Calculations with PBEsol in VASP 6.6.1 provide the volume per atom, formation energy, density and band gap of the 11 crystals of space group C2/c gathered in the table below.

| crystal | volume per atom (Å³) | formation energy (eV/atom) | density (g/cm³) | band gap (eV) |
|---|---|---|---|---|
| KFeS2 | 22.805 | −0.851 | 2.90 | 0.3 |
| MgTiO3 | 11.427 | −2.991 | 3.49 | 3.5 |
| Ga2Si2O7 | 11.115 | −2.436 | 4.18 | 3.9 |
| InCuO | 17.839 | −0.458 | 6.03 | 0.0 |
| ZnSe2O5 | 13.221 | −1.006 | 4.76 | 3.0 |
| LuTiSi2O7 | 11.750 | −3.044 | 5.02 | 0.0 |
| ScTaO4 | 10.911 | −3.241 | 7.35 | 3.7 |
| Hf4CN3 | 11.553 | −1.785 | 13.80 | 0.0 |
| ScCuW2O8 | 11.277 | −2.294 | 7.41 | 0.8 |
| ZnSi2SnO6 | 13.401 | −2.235 | 4.17 | 3.2 |
| CoIr2 | 12.803 | 0.012 | 19.17 | 0.0 |

The largest volume per atom in the table belongs to KFeS2 and the smallest to ScTaO4, the two values being 22.805 Å³ and 10.911 Å³. The volume per atom and the formation energy tend to go together: where the volume per atom is larger, the formation energy is mostly higher as well. A departure from this tendency is seen for LuTiSi2O7 and ScCuW2O8. Of the two, LuTiSi2O7 has the larger volume per atom, 11.750 Å³ compared with 11.277 Å³, whereas its formation energy, −3.044 eV/atom, is lower than the −2.294 eV/atom of ScCuW2O8.